The table below lists the density and volume per atom of 14 crystals of three elements, calculated with MACE-MPA-0 in MACE 0.3.16. The mean atomic mass requires no calculation of the kind reported here, since it is fixed by the chemical formula.

| crystal | structure | density (g/cm³) | volume per atom (Å³) | mean atomic mass (u) |
|---|---|---|---|---|
| HfAlNi2 | Heusler | 9.52 | 14.08 | 81 |
| ZrHfCu2 | Pmma | 9.39 | 17.54 | 99 |
| Ta3Al3C5 | P6_3/mmc | 9.18 | 11.25 | 62 |
| TaNb3N4 | Pm | 8.39 | 12.75 | 64 |
| AlCu2Ru | P4/mmm | 8.20 | 12.91 | 64 |
| YNi4Cu | Cmmm | 7.71 | 13.91 | 65 |
| TiIn2Ag | P3m1 | 7.59 | 21.07 | 96 |
| Ga4Sn3Pb | I-42m | 7.12 | 24.55 | 105 |
| Al3Ni2Rh | C2/m | 6.59 | 12.65 | 50 |
| HgPbSe2 | P-4m2 | 6.51 | 36.05 | 141 |
| YTaO4 | I-4m2 | 6.09 | 15.17 | 56 |
| BaCd2P2 | P-3m1 | 5.38 | 26.18 | 85 |
| TiAlCo | I4mm | 5.33 | 13.88 | 45 |
| Na3V6N11 | P4bm | 3.12 | 14.06 | 26 |

A positive relation between mean atomic mass and volume per atom is apparent. Crystals whose mean atomic mass is higher generally have a larger volume per atom, though not in every case. One departure from the trend concerns Ta3Al3C5 and Na3V6N11. With 62 u against 26 u, Ta3Al3C5 has the higher mean atomic mass, but its volume per atom (11.25 Å³) is smaller than that of Na3V6N11 (14.06 Å³). Among the crystals in the table, HgPbSe2 has the largest volume per atom, at 36.05 Å³, and Ta3Al3C5 has the smallest volume per atom, at 11.25 Å³.